# Effective electron mass and minimum direct gap of crystals of four elements

The effective electron mass and minimum direct gap of 9 crystals of four elements were computed at the r2SCAN+SOC level with the unnamed plane-wave code. The table below collects the results. The geometries had been relaxed with a different method, HSE06, prior to these calculations. The calculations did not settle whether every crystal listed can be made. Some are known only on paper.

```
crystal       structure  electron mass (mₑ)  minimum direct gap (eV)
ZnCd4Te4Se        I-4m2                0.09                    0.844
Mg2Cd3Te3Se2         Cm                0.14                    1.471
Cd2SiSnP4           I-4                0.14                    1.584
ZnInAsSe            R3m                0.06                    0.472
Mg2Zn2HgSe5       I-4m2                0.15                    1.293
Cd4HgTe4Se         Imm2                0.05                    0.411
Mg2Zn3TeSe4         R3m                0.15                    0.848
Zn4BeTe2Se3        Imm2                0.14                    1.535
GaCdSbSe            R3m                0.04                    0.355
```

Crystals with a larger minimum direct gap mostly had a larger effective electron mass as well. Cd2SiSnP4 was an exception when compared with Mg2Zn2HgSe5. Its minimum direct gap was larger, 1.584 eV against 1.293 eV, and yet its effective electron mass was smaller, 0.14 mₑ against 0.15 mₑ. The largest minimum direct gap was found for Cd2SiSnP4, at 1.584 eV. The smallest minimum direct gap belonged to GaCdSbSe, at 0.355 eV.